## Table of band gaps for crystals of space group P2/m that contain oxygen

For 8 crystals of space group P2/m that contain oxygen we calculated the band gaps with WC, using FLEUR MaX-R8.1, and the results are collected in the following table. The geometries were not relaxed in this step, but earlier with r2SCAN. We list the mean atomic mass for reference. It is worked out from the formula, not from the calculations.

```
crystal,mean atomic mass (u),band gap (eV)
Ir3WO8,74.0,0.000
Ru3WO8,51.3,0.000
Cu2PdPtO4,61.6,0.000
PtSnO4,63.0,0.172
Nb2O5,38.0,1.660
ZrTi3O8,30.2,1.963
Hf3TiO8,59.3,2.344
Mg6ZnCdO8,28.2,2.727
```

On the whole, the mean atomic mass goes down as the band gap goes up: where the band gap is larger, the mean atomic mass tends to be lower. The tendency does not hold everywhere. Compare PtSnO4 and Ru3WO8: the band gap is 0.172 eV for PtSnO4 and 0.000 eV for Ru3WO8, while the mean atomic mass is 63.0 u for PtSnO4 and 51.3 u for Ru3WO8, so the mean atomic mass of PtSnO4 is higher. Hf3TiO8 and Nb2O5 are another exception: Hf3TiO8 has the larger band gap (2.344 eV against 1.660 eV), yet its mean atomic mass is higher, at 59.3 u compared with 38.0 u.